This table covers 9 crystals that contain oxygen. Its columns give the density of states near the Fermi level and net spin moment per atom. The numbers come from PBEsol calculations run in Quantum ESPRESSO 7.5. Before these calculations, the structures were relaxed. The method used for that step was LDA. The mean atomic mass is not a calculated result. It follows directly from the chemical formula.

```
crystal    structure  DOS within 0.2 eV of the Fermi level (states/eV per atom)  mean atomic mass (u)  net moment per atom (μB)
TiIn2CoO6      P-6m2                                                       0.31                    43                     0.121
FeCoC2O6         R-3                                                       0.84                    23                     0.700
La2TiMnO6      Fm-3m                                                       0.28                    48                     0.101
TiMnPb2O6     P4/mmm                                                       0.15                    61                     0.301
CoNiC2O6         R-3                                                       0.42                    24                     0.500
Mg2CuO3        P-3m1                                                       0.66                    27                     0.167
TiMn2AuO4       Pmmm                                                       0.22                    52                     1.166
Mn2NiAuO4       Pmmm                                                       0.47                    54                     1.143
La2TiVO6       Fm-3m                                                       0.42                    47                     0.144
```

Sorting the crystals by net spin moment per atom does not sort them by density of states near the Fermi level. No clear link between the two appears here. Which crystal has the largest net spin moment per atom? The answer is TiMn2AuO4, with 1.166 μB. The smallest net spin moment per atom is found for La2TiMnO6, with 0.101 μB.